## Calculated mean nearest-neighbour distance, degree of spin polarisation near the Fermi level and density for crystals of space group P2/m

For 14 crystals of space group P2/m, LDA calculations in SIESTA 5.4.2 yield the mean nearest-neighbour distance, degree of spin polarisation near the Fermi level and density shown in the table.

| crystal | mean nearest-neighbour distance (Å) | degree of spin polarisation (%) | density (g/cm³) |
|---|---|---|---|
| CoNi2Pt | 2.51 | 65 | 13.532 |
| Co4NiCu2Pt | 2.44 | 65 | 11.631 |
| Co2Ag3Ru | 2.57 | 52 | 10.888 |
| CoNi2Pd | 2.50 | 77 | 10.495 |
| Co2CuAg3 | 2.54 | 67 | 10.376 |
| CoNi2Cu | 2.41 | 67 | 9.762 |
| AlCo2Ag3 | 2.52 | 61 | 9.524 |
| VPtTe4 | 2.69 | 53 | 8.428 |
| MnCr3Te4 | 2.73 | 12 | 7.357 |
| NbCrTe4 | 2.69 | 4 | 7.304 |
| VCrTe4 | 2.66 | 67 | 7.059 |
| MnCr3Se4 | 2.54 | 15 | 6.613 |
| VPtS4 | 2.36 | 72 | 6.181 |
| MnGaSe2I | 2.54 | 8 | 5.569 |

CoNi2Pd tops the table in degree of spin polarisation near the Fermi level with 77 %. NbCrTe4 sits at the bottom with 4 %. A higher degree of spin polarisation near the Fermi level usually goes with a smaller mean nearest-neighbour distance in this set. VPtTe4 and MnGaSe2I go the other way. VPtTe4 has the higher degree of spin polarisation near the Fermi level, 53 % against 8 %, and still its mean nearest-neighbour distance is larger, 2.69 Å against 2.54 Å. The 3 crystals that contain manganese have a mean degree of spin polarisation near the Fermi level of 12 %, the others 59 %. LDA usually gives volumes slightly smaller than measured ones, and so densities slightly too high.